We calculated the change in volume per atom and distance to the site's neighbours of 8 barium-doped crystals using CHGNet 0.3.0 as implemented in the chgnet package, and the results are collected in the following table.

```
crystal   crystal structure                                                             defect  change in volume (%)  mean distance to neighbours (Å)
Y2Si2O7              P2_1/m                                         Ba-doped, cell of 44 atoms                   1.6                             2.72
LaYO3                 P-3m1                                         Ba-doped, cell of 30 atoms                   4.4                             2.75
LaRh2B2C             I4/mmm                                         Ba-doped, cell of 30 atoms                   1.0                             2.89
K2NiO2               I4/mmm  Ba-doped, −1% biaxial strain in the (001) plane, cell of 25 atoms                   0.1                             2.67
K5Sr2Sb3             I4/mmm                                         Ba-doped, cell of 30 atoms                   1.3                             3.93
KLaTi2O6             P4/mmm                                         Ba-doped, cell of 40 atoms                   1.0                             2.86
SrCeO3                 P3m1                                         Ba-doped, cell of 30 atoms                   1.9                             2.77
SrPd2Ge2             I4/mmm                                         Ba-doped, cell of 25 atoms                   1.1                             3.49
```

Among the crystals in the table, Ba-doped LaYO3 has the largest change in volume per atom (4.4 %), whereas Ba-doped K2NiO2 has the smallest (0.1 %). The data do not reveal a clear dependence of the distance to the site's neighbours on the change in volume per atom. A mean change in volume per atom of 0.8 % is found for the 3 crystals that contain potassium, against 2.0 % for the remaining crystals.